The table lists minimum optical phonon frequency and mean nearest-neighbour distance for 13 crystals that contain oxygen, calculated with SevenNet-l3i5 in SevenNet.

```
crystal            structure  min. optical phonon at Γ (cm⁻¹)  mean nearest-neighbour distance (Å)
MoSiH2O6                 R-3                         −1622.66                                 1.55
Sc2Pb3O5F2            I4/mmm                           −96.48                                 2.25
Hf2TiN2O              I4/mmm                            97.86                                 2.20
Ga2SiGeO7                 Cm                           −35.55                                 1.73
InCuO2                   R3m                            49.69                                 2.08
RbHg2BO3F2               R32                           −48.06                                 1.92
CsInSn2O6             P4/mmm                          −159.54                                 2.21
BaTiO3      cubic perovskite                          −236.00                                 2.18
Ba2GePbO6             P4/mmm                          −230.03                                 2.18
Sc2AlInO6              P-6m2                           −62.91                                 2.01
Si3SnO8                   P3                           −55.58                                 1.65
Sr3Fe2CoO6            P4/mmm                            74.43                                 2.18
AlAuSb4O12              P2/m                            25.41                                 2.03
```

Sorting the crystals by minimum optical phonon frequency does not bring any clear order into their mean nearest-neighbour distances. Separating the table into crystals that contain silicon and those that do not gives mean minimum optical phonon frequencies of −571.26 cm⁻¹ for the 3 in the first group and −58.56 cm⁻¹ for the rest. A negative entry in the phonon frequency table marks an imaginary mode. Where such a mode appears, the structure is not stable in this form.